This table holds calculated density of states near the Fermi level, net spin moment per atom and degree of spin polarisation near the Fermi level for 6 crystals of space group Pmmm. The calculations were done in GPAW at the r2SCAN level. The calculations used structures that had first been relaxed with PBEsol.

```
crystal   DOS within 0.2 eV of the Fermi level (states/eV per atom)  net moment per atom (μB)  degree of spin polarisation (%)
Al3Co4Ge                                                      0.373                      0.23                             53.9
FeCoNiPt                                                      0.505                      1.49                             44.1
MnFe2Pd3                                                      0.527                      1.87                             50.0
Fe2NiPt                                                       0.560                      1.74                             51.6
MnFe2Ni3                                                      0.596                      1.80                             46.9
MnFe2Co3                                                      0.904                      2.24                             49.6
```

There is a tendency for the density of states near the Fermi level to be higher when the net spin moment per atom is larger. One exception is MnFe2Pd3. Its net spin moment per atom is larger than that of Fe2NiPt (1.87 μB against 1.74 μB), and still its density of states near the Fermi level, at 0.527 states/eV per atom, is lower than that of Fe2NiPt, at 0.560 states/eV per atom.